The table below lists the density, density of states near the Fermi level, band gap and mean nearest-neighbour distance of 11 crystals of space group R3m. All values were calculated with r2SCAN in VASP 6.6.1.

```
crystal,density (g/cm³),DOS within 0.2 eV of the Fermi level (states/eV per atom),band gap (eV),mean nearest-neighbour distance (Å)
AlGa4Sb3N2,5.492,0.137,0.0,2.27
HfTiTa2Si4,8.394,0.518,0.0,2.57
Si8GeC,2.793,0.043,0.0,2.22
GaInCuO4,6.380,0.159,0.0,1.97
TaSiC2,7.876,0.361,0.0,1.96
CuGeSbSe,5.718,0.098,0.0,2.44
ZrHf2N2,11.278,0.298,0.0,2.27
WMoN,13.479,0.525,0.0,2.16
Ti3VC2N2,5.348,0.400,0.0,2.10
Ge5Sn4Pb,5.882,0.092,0.0,2.62
AlInAsN,5.156,0.081,0.0,2.14
```

Crystals with a higher density mostly have a higher density of states near the Fermi level as well, though this is a tendency and not a strict rule. GaInCuO4 and Ti3VC2N2 go against this trend. GaInCuO4 has the higher density of the two (6.380 g/cm³ against 5.348 g/cm³), yet its density of states near the Fermi level (0.159 states/eV per atom) is lower than that of Ti3VC2N2 (0.400 states/eV per atom). Likewise, Ge5Sn4Pb has a higher density than AlGa4Sb3N2 (5.882 g/cm³ and 5.492 g/cm³), but its density of states near the Fermi level is lower than that of AlGa4Sb3N2: 0.092 states/eV per atom for Ge5Sn4Pb compared with 0.137 states/eV per atom for AlGa4Sb3N2. If we separate out the 3 crystals that contain germanium, their mean density comes to 4.798 g/cm³, against 7.925 g/cm³ for the rest. Keep in mind that these calculations say nothing about whether each crystal can be made. Some of them are known only from calculations.